Antimony-doped crystals that contain germanium compared by change in volume per atom and maximum gap near the Fermi level

The 8 antimony-doped crystals that contain germanium in the table below are compared by their change in volume per atom and maximum gap near the Fermi level. Every entry is a calculated value, obtained with GFN1-xTB as implemented in tblite 0.8.0.

| crystal | crystal structure | defect | change in volume (%) | max. gap near the Fermi level (eV) |
|---|---|---|---|---|
| Si3Ge | R3m | Sb-doped, +4.5% biaxial strain in the (0001) plane, cell of 28 atoms | −0.156 | 0.23 |
| SiGe | Cm | Sb-doped, cell of 36 atoms | 0.421 | 0.28 |
| Si5Ge6Sn | C2 | Sb-doped, cell of 48 atoms | −0.026 | 0.31 |
| Si5Ge3 | P-43m | Sb-doped, cell of 64 atoms | 0.279 | 0.32 |
| Ge | P4_32_12 | Sb-doped, cell of 24 atoms | 1.219 | 0.35 |
| Si7Ge3 | Cm | Sb-doped, cell of 30 atoms | 0.309 | 0.41 |
| SiGe2C3 | Cm | Sb-doped, cell of 36 atoms | 1.032 | 0.56 |
| Si4GeC5 | P3m1 | Sb-doped, cell of 40 atoms | 1.380 | 1.32 |

There is a general tendency for the maximum gap near the Fermi level to be larger where the change in volume per atom is larger. The trend fails for Sb-doped SiGe against Sb-doped Si5Ge3: Sb-doped SiGe leads in change in volume per atom (0.421 % against 0.279 %), but its maximum gap near the Fermi level is smaller (0.28 eV against 0.32 eV).